We calculated the minimum direct gaps of 17 crystals of space group Cm that contain selenium with PBE0@PBE, using GPAW 26.7.0, and the results are collected in the table. Before these calculations, the structures had been relaxed with a different method, r2SCAN+D3(BJ). The mean atomic mass in the table is taken from the formula rather than from the calculations.

| crystal | mean atomic mass (u) | minimum direct gap (eV) |
|---|---|---|
| Al8Te2Se3S3 | 50.3 | 2.607 |
| Ga4SeS3 | 56.8 | 2.907 |
| WMo3Se2S6 | 68.5 | 2.672 |
| Zr2Hf3SeS9 | 72.4 | 2.575 |
| Mo4Te2SeS5 | 73.2 | 2.110 |
| WMoSeS3 | 75.8 | 2.856 |
| WMoSe2S2 | 83.6 | 2.615 |
| Ga2TeSe | 86.5 | 2.378 |
| In3Se2S | 89.1 | 1.830 |
| In6TeSe2S3 | 89.2 | 1.854 |
| Ga3In3TeSe5 | 89.7 | 1.833 |
| Ga2InTeSe2 | 90.0 | 1.726 |
| In6Se5S | 93.0 | 1.717 |
| GaIn5Te3Se3 | 105.3 | 1.623 |
| W4TeSe4S3 | 106.3 | 2.393 |
| In2TeSe | 109.1 | 1.447 |
| W4Te3Se5 | 126.1 | 2.118 |

No crystal in the table exceeds Ga4SeS3 in minimum direct gap, which reaches 2.907 eV there, and none falls below In2TeSe, at 1.447 eV. There is an inverse tendency here: a higher mean atomic mass usually comes with a smaller minimum direct gap. The tendency does not always hold. For W4TeSe4S3 the mean atomic mass is 106.3 u, for In3Se2S it is 89.1 u. The minimum direct gap of W4TeSe4S3 is 2.393 eV, which is larger than the 1.830 eV of In3Se2S. Averaged over the 7 crystals that contain indium, the minimum direct gap comes to 1.719 eV. For the remaining crystals the mean is 2.523 eV. Compare GaIn5Te3Se3 with W4TeSe4S3. The mean atomic mass is almost equal (105.3 u against 106.3 u), while the minimum direct gap is 1.623 eV for the one and 2.393 eV for the other. Calculations of this kind do not show whether all of these crystals can be made, and some of them exist only on paper.